**Calculated shear modulus, volume per atom and Poisson's ratio of crystals that contain silicon**

This section reports the shear modulus, volume per atom and Poisson's ratio of 11 crystals that contain silicon. The values were computed at the PBEsol level using the unnamed code.

```
crystal              shear modulus (GPa)  volume per atom (Å³)  Poisson's ratio
Nb2CuSi2 (Immm)                      110                  14.3             0.27
Mg2Zn2SiGeS8 (C2/m)                   25                  18.9             0.35
Hf3SiN4 (Pm-3m)                      120                  11.3             0.29
HfTi2MoSi4 (Pm)                       98                  14.8             0.26
Ta2NbSiC4 (P3m1)                      77                  13.0             0.34
SiSn (C2/m)                           38                  26.7             0.25
AuSi2P3 (Imm2)                        46                  18.9             0.31
Ca3SiTe (P-6m2)                       16                  29.2             0.31
Ti3SiC2 (P6_3/mmc)                   151                  11.7             0.19
MgSiN2 (I-42d)                        96                  10.6             0.27
SiSn3O8 (P2)                          95                  10.8             0.30
```

- The volume per atom ranges from 10.6 Å³ for MgSiN2 to 29.2 Å³ for Ca3SiTe.
- The volume per atom and the shear modulus tend to move in opposite directions.
- The tendency does not hold for Nb2CuSi2 and SiSn3O8: Nb2CuSi2 has the larger volume per atom, 14.3 Å³ against 10.8 Å³, but a higher shear modulus, 110 GPa against 95 GPa.
- Ti3SiC2 and MgSiN2 likewise do not follow the tendency. With 11.7 Å³, Ti3SiC2 has a larger volume per atom than MgSiN2, which reaches 10.6 Å³. The shear modulus of Ti3SiC2 is nonetheless higher, at 151 GPa against 96 GPa.